Crystals that contain copper: mean nearest-neighbour distance, elastic constant C44 and minimum optical phonon frequency

The table lists mean nearest-neighbour distance, elastic constant C44 and minimum optical phonon frequency for 12 crystals that contain copper, calculated with PBEsol in Quantum ESPRESSO.

| crystal | structure | mean nearest-neighbour distance (Å) | C44 (GPa) | min. optical phonon at Γ (cm⁻¹) |
|---|---|---|---|---|
| NiCu2 | fluorite | 2.33 | 13 | 190.55 |
| AlCoCu | half-Heusler | 2.37 | 14 | 216.37 |
| CuI | wurtzite | 2.56 | 14 | 36.26 |
| Ba2CuClO2 | R-3m | 2.29 | 14 | 44.97 |
| CuAu2Sn | Heusler | 2.82 | 16 | 79.98 |
| BaCu2Se2 | I4/mmm | 2.65 | 19 | 55.92 |
| NbCu3Te4 | P-43m | 2.59 | 23 | 61.73 |
| Al3Cu | I4/mmm | 2.75 | 25 | 119.07 |
| AlInCu2O4 | P-3m1 | 1.89 | 25 | 50.43 |
| LaCu5 | P6/mmm | 2.57 | 36 | 28.59 |
| CuAuSn2 | P-3m1 | 2.67 | 44 | 84.29 |
| CuPtMo6 | Pm-3 | 2.49 | 83 | 115.72 |

In this table, the mean nearest-neighbour distance and the minimum optical phonon frequency are not related in any clear way.